### Computed effective electron mass and density of crystals that contain germanium

For 8 crystals that contain germanium we calculated the effective electron mass and density with r2SCAN+D3(BJ) in the unnamed code, and the results are gathered in the table below.

<table>
<tr><th>crystal</th><th>electron mass (mₑ)</th><th>density (g/cm³)</th></tr>
<tr><td>GeS2 (Ibam)</td><td>0.638</td><td>2.930</td></tr>
<tr><td>GeF4 (C2/c)</td><td>0.708</td><td>3.541</td></tr>
<tr><td>Ge3N4 (P6_3/m)</td><td>0.260</td><td>5.308</td></tr>
<tr><td>Si3GeS8 (I-42m)</td><td>0.580</td><td>2.706</td></tr>
<tr><td>GeSnS4 (I4_1/a)</td><td>0.235</td><td>3.667</td></tr>
<tr><td>SiGeS4 (Pccm)</td><td>0.845</td><td>2.526</td></tr>
<tr><td>GeO2 (P6_222)</td><td>0.397</td><td>3.567</td></tr>
<tr><td>InGeTe3 (R-3)</td><td>0.107</td><td>5.945</td></tr>
</table>

There is a general tendency for the effective electron mass to be smaller in crystals whose density is higher, with some exceptions. One exception to this is GeF4, which has a higher density than Si3GeS8 (3.541 g/cm³ against 2.706 g/cm³), yet its effective electron mass of 0.708 mₑ is larger than the 0.580 mₑ of Si3GeS8.